We calculated ionisation energy and band gap for 11 films that contain sodium with PBE, using CP2K. The table gives the results. The crystal structures were relaxed beforehand with PBEsol.

| crystal | crystal structure | film | ionisation energy (eV) | band gap (eV) |
|---|---|---|---|---|
| NaNbO3(11-20) | R3c | 8.2 Å | 7.162 | 2.8 |
| Na4TlBrCl4(11-20) | R-3m | 4.1 Å | 6.318 | 4.2 |
| Na2TaNbO6(11-20) | R-3 | 5.5 Å | 6.024 | 3.5 |
| NaLiAl2O4(010) | C2/m | 5.7 Å | 5.610 | 3.6 |
| NaGeNO(100) | Pca2_1 | 14.0 Å | 5.543 | 2.3 |
| Na3Ag2Cl5(010) | Immm | 5.5 Å | 5.328 | 2.3 |
| Cs2NaBr3(11-20) | P-3m1 | 7.1 Å | 5.274 | 3.6 |
| NaInS2(11-20) | R-3m | 5.7 Å | 4.882 | 1.4 |
| Na2S(001) | Pnma | 16.6 Å | 3.965 | 1.9 |
| NaLiH4N2(010) | Fdd2 | 6.3 Å | 3.755 | 2.3 |
| Na3Sb(0001) | P6_3/mmc | 4.7 Å | 2.801 | 0.6 |

Na4TlBrCl4(11-20) has the largest band gap in the table, 4.2 eV. The smallest band gap, 0.6 eV, belongs to Na3Sb(0001). Where the ionisation energy is higher, the band gap is mostly larger as well. Against this tendency, NaNbO3(11-20) has a higher ionisation energy than NaLiAl2O4(010) (7.162 eV against 5.610 eV) and still a smaller band gap (2.8 eV against 3.6 eV). The tendency also fails for NaGeNO(100) and Cs2NaBr3(11-20). With ionisation energy values of 5.543 eV and 5.274 eV, NaGeNO(100) has the higher ionisation energy, yet its band gap, 2.3 eV, is smaller than that of Cs2NaBr3(11-20), 3.6 eV.